**Effective electron mass and band gap of crystals of space group Cm**

The table lists effective electron mass and band gap for 12 crystals of space group Cm, calculated with PBEsol in CP2K. Relaxation of the structures was done earlier, with PBE. These results do not tell whether every crystal here can be made, and some exist only on paper.

```
crystal,electron mass (mₑ),band gap (eV)
ZnSiO3,0.33,0.7
Al3In3As2P4,0.09,1.1
AlInSbP,0.06,0.4
Zn2HgPbTe4,0.37,0.8
SiGeO4,0.65,4.0
Al3InSb2P2,0.25,0.7
CsRbAu6S4,0.37,1.4
RbNaAu6S4,0.35,1.0
HfZnO3,0.36,2.4
SrZr2PbO6,0.65,3.5
Si13Ge3,0.26,0.6
ZnGeSn2O4,0.51,1.2
```

A larger band gap generally goes with a larger effective electron mass here, though not in every case. Compare Al3In3As2P4 and ZnSiO3. Al3In3As2P4 has a larger band gap (1.1 eV vs 0.7 eV), but its effective electron mass is smaller: 0.09 mₑ vs 0.33 mₑ. Likewise, HfZnO3 has a larger band gap than ZnGeSn2O4 (2.4 eV vs. 1.2 eV) but a smaller effective electron mass (0.36 mₑ vs. 0.51 mₑ). The 5 crystals that contain oxygen have a mean band gap of 2.4 eV, the rest 0.9 eV. The band gap of SiGeO4, 4.0 eV, is the largest in the table. That of AlInSbP, 0.4 eV, is the smallest.